### Effective electron mass, band gap and effective hole mass of crystals of four elements

The table below lists the effective electron mass, band gap and effective hole mass of 18 crystals of four elements, as calculated with PBE+D4 in CP2K. The atomic positions and cell shapes had been optimized beforehand with PBEsol. The mean atomic mass is obtained from the formula, not from the computational results.

| crystal | structure | electron mass (mₑ) | mean atomic mass (u) | band gap (eV) | hole mass (mₑ) |
|---|---|---|---|---|---|
| AlGaIn6N8 | P3m1 | 0.054 | 56.11 | 0.388 | 0.2 |
| Cd6TeSe2S3 | Cm | 0.085 | 88.02 | 0.513 | 0.3 |
| MgZnCd2O4 | Pm | 0.142 | 47.31 | 0.537 | 0.4 |
| NaCu3Ag2Cl6 | P31m | 0.251 | 53.51 | 0.545 | 0.9 |
| AlIn3As2P2 | Fmm2 | 0.055 | 72.90 | 0.648 | 0.1 |
| Na3As2PBr2 | Fmm2 | 1.272 | 51.20 | 0.654 | 0.6 |
| AlGaIn6P8 | Pm | 0.089 | 64.59 | 0.796 | 0.2 |
| Mg2AlTlBr8 | Cmmm | 0.498 | 76.60 | 0.861 | 0.5 |
| Zn4Te2SeS | C2 | 0.110 | 78.47 | 0.994 | 0.3 |
| AlGa2In3P6 | P31m | 0.133 | 58.06 | 1.008 | 0.2 |
| Al4BSbAs4 | Imm2 | 0.340 | 54.02 | 1.049 | 0.2 |
| AlGaIn4P6 | P1 | 0.094 | 61.82 | 1.050 | 0.2 |
| Al3GaIn8P12 | P1 | 0.104 | 60.04 | 1.136 | 0.2 |
| Al3InAs2P2 | Fmm2 | 0.320 | 50.94 | 1.295 | 0.2 |
| RbNaLi2O2 | Pmn2_1 | 0.462 | 25.72 | 1.696 | 1.9 |
| LaLuAl2O6 | I-42m | 0.659 | 46.38 | 3.836 | 1.0 |
| MgAlGaO4 | Imma | 0.326 | 26.43 | 3.913 | 1.6 |
| Cs2BrClO6 | Cm | 1.029 | 47.72 | 3.964 | 2.8 |

The extremes of the effective electron mass in this set are Na3As2PBr2, at 1.272 mₑ, and AlGaIn6N8, at 0.054 mₑ, the former being the largest and the latter the smallest. As a rule, those crystals whose effective electron mass is larger also have an effective hole mass that is larger. Not every pair follows the trend. AlGa2In3P6, whose effective electron mass is larger than that of Cd6TeSe2S3 (0.133 mₑ versus 0.085 mₑ), has an effective hole mass of 0.2 mₑ, which is smaller than the 0.3 mₑ found for Cd6TeSe2S3.

The band gaps from PBE+D4 generally fall short of those found by measurement. Calculations of this kind do not show whether all of these crystals can be made, and some of them exist only on paper.